Bulk modulus, minimum optical phonon frequency and Debye temperature across a set of crystals that contain hafnium

The table lists bulk modulus, minimum optical phonon frequency and Debye temperature for 13 crystals that contain hafnium. All values were calculated with MACE-MPA-0+D3(BJ) in MACE.

```
crystal,structure,bulk modulus (GPa),min. optical phonon at Γ (cm⁻¹),elastic Debye temperature (K)
Mg4HfTiSe8,P222_1,56.0,36.90,215.6
LiHf2BiO6,C2/m,33.2,-36.20,242.4
Hf3Si3N8,Pm,144.8,53.99,320.4
BaHfP2O8,P-3m1,68.5,-65.70,387.9
HfTeO4,Cmmm,183.6,-214.47,393.8
Hf3Si3N8,C2,174.6,78.02,394.9
Zr3HfO8,Cm,156.9,79.36,398.2
BaHf2PbO6,Pmm2,160.8,28.24,412.7
HfZn2SnO6,R3,145.5,49.10,473.9
BaSr2Hf3O9,P-3m1,167.8,-122.17,490.1
HfGeO4,Pmn2_1,205.0,90.11,537.0
HfGeO4,Cmmm,202.4,121.20,543.8
HfSi5N8,R-3m,284.2,120.93,977.3
```

The highest bulk modulus in the table is that of HfSi5N8, 284.2 GPa. The lowest is that of LiHf2BiO6, 33.2 GPa. Sorting by Debye temperature gives a rough picture of the bulk modulus. Crystals with a higher Debye temperature mostly also have a higher bulk modulus. The tendency does not hold for every pair. For HfZn2SnO6, the Debye temperature is higher than for HfTeO4 (473.9 K and 393.8 K), but the bulk modulus is lower (145.5 GPa and 183.6 GPa). Another exception is BaHf2PbO6 compared with Hf3Si3N8 (C2). BaHf2PbO6 has the higher Debye temperature, at 412.7 K against 394.9 K. Its bulk modulus is nonetheless lower, at 160.8 GPa against 174.6 GPa.

An imaginary phonon frequency is reported here with a negative sign. Such a frequency marks the structure as unstable in this form. Calculations of this kind do not establish that a crystal can be made. Some of the crystals here exist only on paper.